**Table of mean nearest-neighbour distance, band gap and density for crystals that contain oxygen**

For 10 crystals that contain oxygen, mean nearest-neighbour distance, band gap and density were calculated with PBE using CP2K. The results are given below.

```
crystal     structure  mean nearest-neighbour distance (Å)  band gap (eV)  density (g/cm³)
YCd4SbS2O2     P4/mmm                                 2.49          0.000             5.68
VWCO              R3m                                 2.07          0.000            10.28
NbO2         I4_1/amd                                 2.02          0.000             5.74
HfSnNO            R3m                                 2.28          0.000             8.32
Ba3SiO          Pm-3m                                 2.94          0.000             4.72
AlInCu2O4       P-3m1                                 1.93          0.451             5.60
NaLiAlCoO4         Cm                                 1.99          1.185             4.10
BiVO4          I4_1/a                                 1.86          2.137             6.75
LaV2BiO8        I-4m2                                 1.85          3.015             5.22
LaYP2O8         I-4m2                                 1.71          5.424             4.36
```

In general, where the band gap is larger, the mean nearest-neighbour distance is smaller. Compare NaLiAlCoO4 (band gap 1.185 eV, mean nearest-neighbour distance 1.99 Å) with AlInCu2O4 (band gap 0.451 eV, mean nearest-neighbour distance 1.93 Å). Here the crystal with the larger band gap has the larger mean nearest-neighbour distance. With PBE, calculated band gaps usually fall below the measured values. Synthesizability is outside the scope of these calculations, and some of the crystals exist only on paper.